Crystals of space group Cm that contain arsenic and their calculated formation energy, minimum optical phonon frequency and Poisson's ratio

The following values of formation energy, minimum optical phonon frequency and Poisson's ratio were obtained from SevenNet-0 calculations in SevenNet for 11 crystals of space group Cm that contain arsenic.

```
crystal      formation energy (eV/atom)  min. optical phonon at Γ (cm⁻¹)  Poisson's ratio
Al4GaB3As8                       -0.116                               67             0.32
Al2Ga2Sb3As                      -0.223                               53             0.33
Al6SbAsP4                        -0.516                               65             0.32
MoAsP                            -0.445                               92             0.37
Al3SbAsP                         -0.417                               81             0.32
In3SbAsP                         -0.168                               48             0.34
Al4As3P                          -0.533                               91             0.29
AlIn2As3                         -0.307                               48             0.31
Al2Ga3Sb4As                      -0.204                               51             0.33
TaNbAsP                          -0.743                               82             0.34
AlGa3Bi2As2                      -0.130                               40             0.34
```

As a general tendency, the formation energy is lower where the minimum optical phonon frequency is higher. One exception concerns Al4GaB3As8 and AlIn2As3. The minimum optical phonon frequency is higher for Al4GaB3As8 (67 cm⁻¹) than for AlIn2As3 (48 cm⁻¹), while the formation energy of Al4GaB3As8, at -0.116 eV/atom, is higher than that of AlIn2As3, at -0.307 eV/atom. The formation energy is highest for Al4GaB3As8, at -0.116 eV/atom, and lowest for TaNbAsP, at -0.743 eV/atom.